The gap between filled and empty levels and maximum atomic spin moment given below for 6 germanium-doped crystals that contain selenium come from calculations with r2SCAN in the unnamed code.

\begin{tabular}{lrrrr}
\hline
crystal & crystal structure & defect & gap between filled and empty levels (eV) & max. spin moment of an atom (μB) \\
\hline
MgSe & wurtzite & Ge-doped, cell of 48 atoms & 0.00 & 0.71 \\
BeSe & zinc blende & Ge-doped, cell of 54 atoms & 0.00 & 0.45 \\
Ga2TeSe2 & I4\_1md & Ge-doped, cell of 40 atoms & 0.35 & 0.21 \\
LaGaSe2O & Pca2\_1 & Ge-doped, cell of 40 atoms & 0.37 & 0.17 \\
MgAlInSe4 & I-4 & Ge-doped, cell of 56 atoms & 0.34 & 0.17 \\
ZnAlGaSe4 & I-4 & Ge-doped, cell of 35 atoms & 0.40 & 0.16 \\
\hline
\end{tabular}

On the whole, crystals with a larger gap between filled and empty levels tend to have a smaller maximum atomic spin moment, although the trend is not without exceptions. Ge-doped Ga2TeSe2 and Ge-doped MgAlInSe4 go against this tendency: with a gap between filled and empty levels of 0.35 eV, Ge-doped Ga2TeSe2 exceeds Ge-doped MgAlInSe4 (0.34 eV) in this respect, yet its maximum atomic spin moment, 0.21 μB, is larger than that of Ge-doped MgAlInSe4, 0.17 μB. The mean gap between filled and empty levels is 0.37 eV among the 3 crystals that contain gallium and 0.11 eV among those that do not.